## Crystals of space group R3c: band gap and net spin moment per atom

Calculations with LDA in CP2K give the band gap and net spin moment per atom for the 6 crystals of space group R3c in the table below. The crystal structures used here had been relaxed beforehand with r2SCAN. The mean atomic mass is fixed by the composition, so it is given here without any calculation.

```
crystal  mean atomic mass (u)  band gap (eV)  net moment per atom (μB)
ZrMnO3                     39          1.950                     0.000
VMnO3                      31          0.000                     1.198
TiAlO3                     25          0.000                     0.200
TiMnO3                     30          1.118                     0.000
BiFeO3                     63          0.993                     0.000
MnFeO3                     32          0.000                     1.537
```

Crystals with a larger net spin moment per atom mostly have a smaller band gap.